Calculated density and volume per atom of crystals that contain hafnium

Calculated values of density and volume per atom for 14 crystals that contain hafnium follow. Method: PBEsol. Program: GPAW. The mean atomic mass is taken from the formula, not from any calculation. Not all of these crystals need be makeable. Calculations of this kind do not decide that, and some exist only on paper.

```
crystal     structure  mean atomic mass (u)  density (g/cm³)  volume per atom (Å³)
ZrHfW4          F-43m                167.51            15.44                 18.01
ZrHfNb2W2        Imm2                137.20            12.23                 18.63
HfCu          WC type                121.02            11.81                 17.01
Hf3PbSe8         Cmmm                114.54             7.09                 26.81
HfC           WC type                 95.25            12.27                 12.89
HfSO            P2_13                 75.52             8.33                 15.05
Hf3Ti3C4         P3m1                 72.71             8.91                 13.54
HfSnS4           Imma                 70.91             5.16                 22.82
HfSnO4             Cc                 60.20             3.42                 29.22
HfAl2PbO6       I-42m                 53.56             8.61                 10.33
SrHfTiSnO6      F-43m                 52.87             6.83                 12.85
CaHfCuO4         I4mm                 49.44             7.18                 11.43
ZrHfSiGeO8      I-4m2                 41.54             6.08                 11.34
HfSiGe2O8        C2/m                 39.99             6.78                  9.79
```

The density ranges from 3.42 g/cm³ for HfSnO4 to 15.44 g/cm³ for ZrHfW4. As a rule, the mean atomic mass is higher where the density is higher. CaHfCuO4 is an exception: its density is higher than that of HfSnS4 (7.18 g/cm³ against 5.16 g/cm³), yet its mean atomic mass is lower (49.44 u against 70.91 u). HfSnS4 has heavier atoms than CaHfCuO4 but is still less dense, since its volume per atom of 22.82 Å³ exceeds the 11.43 Å³ of CaHfCuO4. Hf3PbSe8 and CaHfCuO4 are close in density, at 7.09 g/cm³ and 7.18 g/cm³, yet far apart in mean atomic mass, at 114.54 u and 49.44 u. The 3 crystals that contain tin have a mean density of 5.14 g/cm³, the others one of 9.52 g/cm³.